**Table of bulk modulus, maximum zone-centre phonon frequency without LO shift and Young's modulus for crystals of space group P2/m**

In this exercise we work with 6 crystals of space group P2/m, whose bulk modulus, maximum zone-centre phonon frequency without LO shift and Young's modulus were computed at the SevenNet-0 level in SevenNet.

```json
[
  {"crystal": "Y4P3F3", "bulk modulus (GPa)": 72.2, "max. phonon at Γ, no LO shift (cm⁻¹)": 472, "Young's modulus (GPa)": 63.98},
  {"crystal": "Li2VInO4", "bulk modulus (GPa)": 98.9, "max. phonon at Γ, no LO shift (cm⁻¹)": 507, "Young's modulus (GPa)": 96.60},
  {"crystal": "Li2VGaO4", "bulk modulus (GPa)": 106.3, "max. phonon at Γ, no LO shift (cm⁻¹)": 531, "Young's modulus (GPa)": 113.05},
  {"crystal": "Li2VAlO4", "bulk modulus (GPa)": 99.2, "max. phonon at Γ, no LO shift (cm⁻¹)": 556, "Young's modulus (GPa)": 91.41},
  {"crystal": "Mg3HgO4", "bulk modulus (GPa)": 146.3, "max. phonon at Γ, no LO shift (cm⁻¹)": 568, "Young's modulus (GPa)": 124.50},
  {"crystal": "MnMo3N4", "bulk modulus (GPa)": 290.9, "max. phonon at Γ, no LO shift (cm⁻¹)": 603, "Young's modulus (GPa)": 298.08}
]
```

If the rows are compared pairwise, the one with the higher bulk modulus usually also has the higher maximum zone-centre phonon frequency without LO shift. Against the tendency, Li2VGaO4 combines a higher bulk modulus than Li2VAlO4 (106.3 GPa against 99.2 GPa) with a maximum zone-centre phonon frequency without LO shift that is lower (531 cm⁻¹ against 556 cm⁻¹). The maximum zone-centre phonon frequency without LO shift ranges from 472 cm⁻¹ for Y4P3F3 up to 603 cm⁻¹ for MnMo3N4.